Density, mean nearest-neighbour distance and formation energy for a set of crystals that contain bismuth

Calculations with PBEsol in VASP 6.6.1 were performed for 14 crystals that contain bismuth, and the resulting density, mean nearest-neighbour distance and formation energy are collected in the table below. The mean atomic mass is determined by the formula alone and does not come from the calculations.

```
crystal      structure  mean atomic mass (u)  density (g/cm³)  mean nearest-neighbour distance (Å)  formation energy (eV/atom)
NdYAu2Bi4         P4mm                 182.9            11.84                               3.0964                      -0.597
Bi2TeSe           R-3m                 156.1             8.82                               3.0743                      -0.149
BaInBi          I4_1md                 153.7             6.91                               3.2220                      -0.556
AlIn2Bi3          P3m1                 147.3             6.82                               2.8260                       0.082
Bi3SbTe3Se3         Cm                 136.8             7.49                               2.9308                      -0.260
Sr3LaBi2          Immm                 136.6             6.19                               3.4060                      -0.738
AlGaInBiSb4       Ama2                 113.4             5.60                               2.7436                       0.061
K2LiBiI6         Fm-3m                 105.6             4.25                               3.1548                      -1.130
Cd3BiAs2P        P-6m2                 103.9             5.80                               2.6182                       0.144
FeRuBi2O6         C2/m                  67.1             9.19                               2.0116                      -1.034
VBiO3             P4mm                  61.6             8.45                               2.0117                      -1.770
CaBiO3          P2_1/c                  59.4             6.89                               2.1837                      -1.943
K3BiCl6          Fm-3m                  53.9             2.57                               2.9551                      -1.552
Sc2GaBiO6           Cm                  46.5             6.55                               2.0394                      -2.539
```

- The lowest formation energy is obtained for Sc2GaBiO6, with -2.539 eV/atom, and the highest for Cd3BiAs2P, with 0.144 eV/atom.
- As a rule, the crystals with the higher formation energy are also those with the higher mean atomic mass.
- This does not hold for Cd3BiAs2P and NdYAu2Bi4. The formation energy of Cd3BiAs2P is higher (0.144 eV/atom against -0.597 eV/atom), but its mean atomic mass is lower (103.9 u against 182.9 u).
- A mean formation energy of -1.822 eV/atom is found for the 4 crystals that contain oxygen, compared with -0.469 eV/atom for the rest.